We calculated the degree of spin polarisation near the Fermi level, net spin moment per atom and density of states near the Fermi level of 6 crystals of space group P6_3/mmc that contain germanium. The method was PBEsol, and the program was GPAW 26.7.0. The mean atomic mass in the table comes from the formula alone. No calculation was needed for it.

```json
[
  {"crystal": "CrFeGe", "degree of spin polarisation (%)": 17.84, "net moment per atom (μB)": 1.327, "DOS within 0.2 eV of the Fermi level (states/eV per atom)": 0.8, "mean atomic mass (u)": 60.16},
  {"crystal": "CrNiGe", "degree of spin polarisation (%)": 1.51, "net moment per atom (μB)": 0.630, "DOS within 0.2 eV of the Fermi level (states/eV per atom)": 0.8, "mean atomic mass (u)": 61.11},
  {"crystal": "FeNiGe", "degree of spin polarisation (%)": 52.29, "net moment per atom (μB)": 0.696, "DOS within 0.2 eV of the Fermi level (states/eV per atom)": 1.0, "mean atomic mass (u)": 62.39},
  {"crystal": "LaCrGe3", "degree of spin polarisation (%)": 57.30, "net moment per atom (μB)": 0.243, "DOS within 0.2 eV of the Fermi level (states/eV per atom)": 0.3, "mean atomic mass (u)": 81.76},
  {"crystal": "Fe2Ge", "degree of spin polarisation (%)": 38.53, "net moment per atom (μB)": 1.165, "DOS within 0.2 eV of the Fermi level (states/eV per atom)": 1.0, "mean atomic mass (u)": 61.44},
  {"crystal": "FeGe", "degree of spin polarisation (%)": 58.84, "net moment per atom (μB)": 0.928, "DOS within 0.2 eV of the Fermi level (states/eV per atom)": 1.1, "mean atomic mass (u)": 64.24}
]
```

The degree of spin polarisation near the Fermi level of FeGe is the highest in this set, at 58.84 %. At the other end, CrNiGe has a degree of spin polarisation near the Fermi level of 1.51 %. The degree of spin polarisation near the Fermi level generally increases with the mean atomic mass. This holds for most, though not necessarily all, of the crystals. The trend does not hold for CrNiGe and CrFeGe. CrNiGe has a higher mean atomic mass than CrFeGe (61.11 u and 60.16 u). Its degree of spin polarisation near the Fermi level of 1.51 % is still lower than the 17.84 % of CrFeGe. In mean atomic mass, CrNiGe and Fe2Ge are almost the same, with 61.11 u and 61.44 u. In degree of spin polarisation near the Fermi level, they differ markedly, with 1.51 % and 38.53 %.